### Films with (100) faces: electron affinity and band gap

For 10 films with (100) faces, the table gives the electron affinity and band gap that GPAW 26.7.0 yields at the HSE06@PBE level. Before these calculations, we relax the crystal structures with PBE.

\begin{tabular}{lrrrr}
\hline
crystal & crystal structure & film & electron affinity (eV) & band gap (eV) \\
\hline
Al2GaAs3(100) & – & 8 Å, As at the surface & 3.8 & 1.83 \\
CsLiTeO4(100) & I-4 & 12.1 Å & 3.5 & 4.52 \\
MgZnF4(100) & Cmmm & 13.4 Å & 4.3 & 6.58 \\
AlGaO3(100) & C2/m & 10.4 Å & 4.0 & 4.13 \\
LiAg3Cl4(100) & C2/m & 12.8 Å & 4.1 & 3.08 \\
ZrO2(100) & I4\_1/amd & 8.1 Å & 2.2 & 5.74 \\
PbSbBrO2(100) & I4mm & 7.9 Å & 3.3 & 2.88 \\
LaClO(100) & P4/nmm & 10.3 Å & 0.6 & 6.08 \\
Ta2O5(100) & Cmmm & 5.8 Å & 3.2 & 4.14 \\
LiBeAs(100) & P4/nmm & 11.3 Å & 2.7 & 1.84 \\
\hline
\end{tabular}

The electron affinity ranges from 0.6 eV for LaClO(100) to 4.3 eV for MgZnF4(100). Across the table, the band gap gives no clear guide to the electron affinity.